Each row of the table is one of 13 crystals that contain selenium, with its lattice thermal conductivity at 300 K, mean nearest-neighbour distance and minimum optical phonon frequency as obtained from r2SCAN calculations in the unnamed plane-wave code.

| crystal | lattice thermal conductivity at 300 K (W/(m K)) | mean nearest-neighbour distance (Å) | min. optical phonon at Γ (cm⁻¹) |
|---|---|---|---|
| ZnHgSe2 (Pmn2_1) | 1.16 | 2.50 | 18.2 |
| MgCd5Te4Se2 (P3m1) | 3.87 | 2.75 | 18.9 |
| MgCd4Te3Se2 (R3m) | 3.89 | 2.71 | 22.2 |
| CdAg2SiSe4 (I-42m) | 0.54 | 2.43 | 27.4 |
| Zn3CdTe2Se2 (P3m1) | 4.61 | 2.55 | 28.4 |
| Zn5CdSe2S4 (P3m1) | 9.13 | 2.36 | 31.4 |
| CdSe (wurtzite) | 8.23 | 2.66 | 33.9 |
| ZnGaAgSe3 (Cm) | 2.49 | 2.45 | 35.0 |
| Zn3CdSeS3 (P3m1) | 10.19 | 2.38 | 40.2 |
| CuPSe (Pnma) | 6.65 | 2.23 | 45.7 |
| Zn2CdSe3 (Imm2) | 7.76 | 2.48 | 51.2 |
| ZnCd2SeS2 (Imm2) | 9.17 | 2.43 | 52.8 |
| Zn2TeSe (I-42d) | 11.12 | 2.51 | 63.9 |

Of the crystals in the table, Zn2TeSe has the highest lattice thermal conductivity at 300 K, at 11.12 W/(m K), and CdAg2SiSe4 has the lowest, at 0.54 W/(m K). As a general tendency, the lattice thermal conductivity at 300 K and the minimum optical phonon frequency rise together: crystals whose lattice thermal conductivity at 300 K is higher usually have a higher minimum optical phonon frequency. One exception is Zn3CdTe2Se2 compared with ZnGaAgSe3: its lattice thermal conductivity at 300 K is higher, 4.61 W/(m K) against 2.49 W/(m K), but its minimum optical phonon frequency of 28.4 cm⁻¹ is lower than the 35.0 cm⁻¹ of ZnGaAgSe3. A further exception concerns Zn5CdSe2S4 and CuPSe. Zn5CdSe2S4 has the higher lattice thermal conductivity at 300 K of the two (9.13 W/(m K) against 6.65 W/(m K)), yet its minimum optical phonon frequency of 31.4 cm⁻¹ is lower than the 45.7 cm⁻¹ of CuPSe. Taken together, the 3 crystals in the table that contain sulfur have a mean lattice thermal conductivity at 300 K of 9.50 W/(m K). For the other crystals, the mean is 5.03 W/(m K).